For this sheet I ran r2SCAN calculations in the unnamed plane-wave code on 10 crystals that contain sulfur. The table gives the resulting density and volume per atom. Unlike the other columns, the mean atomic mass comes from the formula and not from any calculation.

```
crystal       structure  density (g/cm³)  volume per atom (Å³)  mean atomic mass (u)
Rh3Sn2S2           R-3m            8.147                17.770                  87.2
CuBiS2             Pnma            6.353                22.000                  84.2
CdCu2SiSe2S2       Fmm2            4.916                20.674                  61.2
Zn3Cd2Se2S3          Cm            4.874                23.000                  67.5
Sn4Se3S5            R3m            4.821                25.029                  72.7
SrLi2Ta2S7       I4/mmm            4.684                20.322                  57.3
Zn4SeS3            P3m1            4.453                20.353                  54.6
Ba4NbSbS8          C2/m            4.344                27.864                  72.9
GaCuS2             R-3m            4.258                19.247                  49.3
NaAlS2            I-42d            2.103                22.519                  28.5
```

The volume per atom is largest for Ba4NbSbS8, with 27.864 Å³, and smallest for Rh3Sn2S2, with 17.770 Å³. Sorting the crystals by volume per atom does not bring their density into any recognisable order. Density follows from two numbers: the mean atomic mass and the volume per atom. Taking u and Å³ as units, the factor 1.6605 converts the ratio to g/cm³.